The lattice parameter c and mean nearest-neighbour distance of 10 crystals with the wurtzite structure were computed with optB86b-vdW in VASP. The table collects the results.

| crystal | c (Å) | mean nearest-neighbour distance (Å) |
|---|---|---|
| LiCl | 6.217 | 2.364 |
| NbN | 6.069 | 1.993 |
| BeS | 5.662 | 2.107 |
| SnC | 5.859 | 2.189 |
| SiGe | 6.518 | 2.420 |
| ZnTe | 7.123 | 2.652 |
| GaAs | 6.636 | 2.468 |
| AlAs | 6.628 | 2.470 |
| HgS | 6.876 | 2.574 |
| InAs | 7.131 | 2.658 |

There is a tendency for the lattice parameter c to increase with the mean nearest-neighbour distance. An exception is BeS. Its mean nearest-neighbour distance is larger than that of NbN (2.107 Å against 1.993 Å), but its lattice parameter c is smaller: 5.662 Å against 6.069 Å.